I computed the band gap and density of 9 crystals that contain magnesium at the WC level with SIESTA 5.4.2, and the table below summarizes the values.

```
crystal               band gap (eV)  density (g/cm³)
KMg2ScF8 (Cm)                 5.173             3.02
MgS (NiAs type)               3.325             2.61
MgZn2S3 (I-4m2)               2.491             3.35
Mg5Cd3S8 (P222)               2.400             3.15
Mg2TiSiO6 (Cm)                2.092             3.69
Mg3CdSe4 (Cm)                 1.950             3.81
MgAlSbTe (R3m)                1.371             3.93
Mg3Pb2As2O2 (I4/mmm)          0.000             6.62
MgNi2Sb (Heusler)             0.000             7.58
```

I obtain the highest density for MgNi2Sb, with 7.58 g/cm³, and the lowest for MgS, with 2.61 g/cm³. Looking at the densities and band gaps together, a higher density is mostly accompanied by a smaller band gap. The tendency does not hold for KMg2ScF8 and MgS. The density of KMg2ScF8 is higher (3.02 g/cm³, against 2.61 g/cm³ for MgS). Its band gap is larger (5.173 eV, against 3.325 eV). Averaged over the 3 crystals that contain sulfur, the density is 3.04 g/cm³. For the remaining crystals, the mean is 4.78 g/cm³.

I should add that these results say nothing about whether each crystal can actually be made. Some have not been made and exist only on paper.